Results for crystals that contain scandium: mean nearest-neighbour distance and band gap

This table contains mean nearest-neighbour distance and band gap of 14 crystals that contain scandium. The values come from PBE calculations run in Quantum ESPRESSO 7.5.

```
crystal             mean nearest-neighbour distance (Å)  band gap (eV)
Sc2TaNbO8 (I-4)                                  1.9441           3.40
ScAlN2 (Cm)                                      1.9489           2.92
ScAlAg2O4 (P-6m2)                                2.0584           1.55
ScVSn2O6 (P4/mmm)                                2.0882           0.00
ScZrRu6C2 (P4/mmm)                               2.2064           0.00
ScBiO3 (P3m1)                                    2.2176           1.29
Sc3GaN4 (I4/mmm)                                 2.2182           0.60
YScInN3 (Cmmm)                                   2.3003           0.44
LaScN2 (P4/mmm)                                  2.4803           0.00
Sc2Co2SiSn (Fmm2)                                2.5469           0.00
ScTaPb2S6 (Pmma)                                 2.5506           0.51
ScAuGe (P4/nmm)                                  2.7861           0.00
ScPt (CsCl type)                                 2.8561           0.00
ScCd (CsCl type)                                 3.0623           0.00
```

ScCd has the largest mean nearest-neighbour distance, at 3.0623 Å. Sc2TaNbO8 has the smallest, at 1.9441 Å. Crystals with a larger band gap tend to have a smaller mean nearest-neighbour distance. The tendency does not hold for ScTaPb2S6 compared with ScVSn2O6. With band gap values of 0.51 eV and 0.00 eV, their mean nearest-neighbour distances are 2.5506 Å and 2.0882 Å, so the mean nearest-neighbour distance of ScTaPb2S6 is larger. A second exception is YScInN3 against ScZrRu6C2: the band gap of YScInN3 is larger (0.44 eV against 0.00 eV), yet its mean nearest-neighbour distance is larger (2.3003 Å against 2.2064 Å).